Computed formation energy and density of states near the Fermi level for a set of crystals that contain titanium

The table below gives the formation energy and density of states near the Fermi level for 16 crystals that contain titanium. All values were obtained from PBEsol calculations carried out in SIESTA.

```
crystal     structure  formation energy (eV/atom)  DOS within 0.2 eV of the Fermi level (states/eV per atom)
HfTi3Si4           Pm                      −0.861                                                        0.3
Ti3Sn2Sb2        C2/m                      −0.233                                                        0.8
TiNiSi          P-62m                      −0.893                                                        0.6
TiNbMo2       Heusler                      −0.101                                                        1.1
SrTiSi2Sn2       Amm2                      −0.060                                                        0.7
Ti2SiGe          C2/m                      −0.582                                                        0.5
TiAlCo2        P4/mmm                      −0.556                                                        0.7
TiVCN             R3m                      −1.304                                                        0.4
TiNiGe2        Pmn2_1                      −0.354                                                        0.4
ZrHf2TiN4        P2/m                      −2.143                                                        0.3
MgTiPt2        P4/mmm                      −0.911                                                        0.6
Hf3TiB4          Cmmm                      −0.425                                                        0.5
La2Ti2SO5      P4/mmm                      −3.106                                                        0.4
TiAlCoCu         P4mm                      −0.376                                                        0.7
ZrTiSi2        P2_1/m                      −0.921                                                        0.3
HfTiCN           P3m1                      −1.388                                                        0.4
```

A higher density of states near the Fermi level is, for most of the crystals, accompanied by a higher formation energy. Comparing TiNiSi and TiNiGe2 shows a deviation from this behaviour, since TiNiSi combines a higher density of states near the Fermi level (0.6 states/eV per atom against 0.4 states/eV per atom) with a formation energy that is lower (−0.893 eV/atom against −0.354 eV/atom). Among the crystals considered, SrTiSi2Sn2 has the highest formation energy (−0.060 eV/atom), whereas La2Ti2SO5 has the lowest formation energy (−3.106 eV/atom).